## A table of band gap, effective electron mass and formation energy for crystals of space group I-4

The table below lists the band gap, effective electron mass and formation energy of 12 crystals of space group I-4, all calculated with HSE06 in VASP.

| crystal | band gap (eV) | electron mass (mₑ) | formation energy (eV/atom) |
|---|---|---|---|
| ZnCdSn2Sb4 | 0.3 | 0.02 | −0.103 |
| Cd2SnPbP4 | 0.6 | 0.05 | −0.046 |
| Ga4Ge2SeS | 1.3 | 0.07 | −0.350 |
| Ga4SiGeSe2 | 1.5 | 0.08 | −0.328 |
| CdAgAuSiSe4 | 1.0 | 0.11 | −0.395 |
| AlCdCuHgSe4 | 1.2 | 0.11 | −0.671 |
| NaGa2AgSe4 | 2.1 | 0.17 | −0.776 |
| ZnInCdCuS4 | 1.8 | 0.17 | −0.729 |
| MgZnGaAgS4 | 3.0 | 0.22 | −0.935 |
| Al2CuAuS4 | 2.5 | 0.22 | −0.834 |
| ZnBeGaCuS4 | 3.3 | 0.24 | −0.878 |
| InCdAgSiSe4 | 1.0 | 0.40 | −0.313 |

One trend stands out: when the formation energy is higher, the effective electron mass is in most cases smaller. Exceptions do occur, such as InCdAgSiSe4 compared with NaGa2AgSe4. With −0.313 eV/atom against −0.776 eV/atom, InCdAgSiSe4 has the higher formation energy, but its effective electron mass (0.40 mₑ) is larger than that of NaGa2AgSe4 (0.17 mₑ). Of the crystals listed, 4 contain silver. Their mean effective electron mass is 0.23 mₑ, while the others have a mean of 0.12 mₑ.

Keep in mind that these calculations say nothing about whether every crystal here can actually be made. Some are known only on paper.